**Calculated values of change in volume per atom, density of states near the Fermi level and distance to the site's neighbours for point defects in crystals that contain lanthanum**

I ran PBEsol calculations in the unnamed code for 11 point defects in crystals that contain lanthanum, and the table gives the change in volume per atom, density of states near the Fermi level and distance to the site's neighbours that came out of them.

```
crystal   crystal structure                                                             defect  change in volume (%)  DOS within 0.4 eV of the Fermi level (states/eV per atom)  mean distance to neighbours (Å)
LaCoO3                 R-3c                                         Sn-doped, cell of 40 atoms                 4.376                                                      0.469                           2.0352
La2Al2I            P6_3/mmc                                                              25% S                -2.599                                                      0.500                           3.0764
LaNi2P2              I4/mmm                                                            5.56% S                 1.220                                                      0.521                           2.4619
LaInPd2            P6_3/mmc                                         Lu-doped, cell of 32 atoms                -1.375                                                      0.526                           2.9975
LaMnSi2                Cmcm  Ce-doped, −1% biaxial strain in the (010) plane, cell of 32 atoms                -0.573                                                      0.686                           3.1331
La3GaO                Pm-3m                                         Cl-doped, cell of 40 atoms                 3.071                                                      0.727                           2.6385
Ba3LaAs2               Immm                                         Pb-doped, cell of 30 atoms                 2.409                                                      0.764                           3.5037
LaAu                   Cmcm                     25% Y, −0.5% biaxial strain in the (001) plane                -2.489                                                      0.816                           3.1139
LaHg                 P4/mmm  Zn-doped, +3% biaxial strain in the (001) plane, cell of 32 atoms                -0.461                                                      1.128                           3.5265
La5Sn3             P6_3/mcm                                                           8.33% Ga                -0.821                                                      1.165                           3.4649
La6MgAl              P4/mmm                                         Pb-doped, cell of 32 atoms                -0.197                                                      1.250                           3.5075
```

The density of states near the Fermi level ranges from 0.469 states/eV per atom for Sn-doped LaCoO3 to 1.250 states/eV per atom for Pb-doped La6MgAl. Crystals with a higher density of states near the Fermi level mostly have a larger distance to the site's neighbours as well. Compare Cl-doped La3GaO with La2Al2I with 25% S. Although Cl-doped La3GaO has the higher density of states near the Fermi level, 0.727 states/eV per atom against 0.500 states/eV per atom, its distance to the site's neighbours of 2.6385 Å is smaller than that of La2Al2I with 25% S, 3.0764 Å.